The table below gives the densities of states near the Fermi level of 13 crystals that contain vanadium, as calculated with vdW-DF-C09 in SIESTA 5.4.2. The crystal structures had been relaxed with PBEsol before these calculations were made. The mean atomic mass in the table was not calculated but follows from the formula of each crystal.

```
crystal   structure  DOS within 0.2 eV of the Fermi level (states/eV per atom)  mean atomic mass (u)
VPd4Ge        P-6m2                                                        1.0                    92
V3Ir          Pm-3n                                                        0.7                    86
TaVSiC          R3m                                                        0.9                    68
VRuBi2O6     P4/mmm                                                        0.6                    67
VWC2           R-3m                                                        0.5                    65
V3Rh          Pm-3n                                                        0.8                    64
V3Co          Pm-3n                                                        0.8                    53
ZrVRuN3         P-6                                                        0.6                    48
VSnO4          Cmmm                                                        0.3                    39
V2N           P-31m                                                        0.5                    39
Ti2VCN2      I4/mmm                                                        0.4                    31
NbVSi3C5       P3m1                                                        0.3                    29
VO2        I4_1/amd                                                        0.6                    28
```

Where the mean atomic mass is higher, the density of states near the Fermi level is mostly higher too. This does not hold for VSnO4 and VO2. The mean atomic mass of VSnO4 is higher (39 u against 28 u), but its density of states near the Fermi level is lower, at 0.3 states/eV per atom against 0.6 states/eV per atom. The mean atomic mass is almost equal for TaVSiC (68 u) and VRuBi2O6 (67 u), whereas the density of states near the Fermi level differs clearly, at 0.9 states/eV per atom against 0.6 states/eV per atom.